Crystals of space group P4/nmm compared by maximum zone-centre phonon frequency without LO shift and minimum optical phonon frequency

This table covers 12 crystals of space group P4/nmm and gives maximum zone-centre phonon frequency without LO shift and minimum optical phonon frequency for each. The values come from PET-OMat-S calculations run in UPET 0.3.1.

```
crystal   max. phonon at Γ, no LO shift (cm⁻¹)  min. optical phonon at Γ (cm⁻¹)
MgScBiSb                                 242.1                               49
CuMo                                     284.3                              −79
KMgBi                                    233.5                               51
MnCrP                                    434.2                              192
AgMo                                     225.9                             −116
CrBrCl                                   194.2                             −157
HfTiSi                                   339.4                               98
CoPdGe                                   286.7                               94
NiPd                                     255.3                              114
PtSi                                     372.6                               92
MgMnSb2                                  199.3                              −54
HfWO4                                    658.8                               87
```

Minimum optical phonon frequency and maximum zone-centre phonon frequency without LO shift go together, as a rule. A higher minimum optical phonon frequency mostly comes with a higher maximum zone-centre phonon frequency without LO shift. NiPd breaks the tendency. With 114 cm⁻¹, its minimum optical phonon frequency is higher than the 87 cm⁻¹ of HfWO4. Its maximum zone-centre phonon frequency without LO shift of 255.3 cm⁻¹ is lower than the 658.8 cm⁻¹ of HfWO4. A further exception: KMgBi has a higher minimum optical phonon frequency than CuMo (51 cm⁻¹ vs. −79 cm⁻¹), but its maximum zone-centre phonon frequency without LO shift is lower (233.5 cm⁻¹ vs. 284.3 cm⁻¹). The minimum optical phonon frequency ranges from −157 cm⁻¹ for CrBrCl to 192 cm⁻¹ for MnCrP. Where the table gives a negative frequency, that mode is imaginary. So the structure is not stable in the form shown.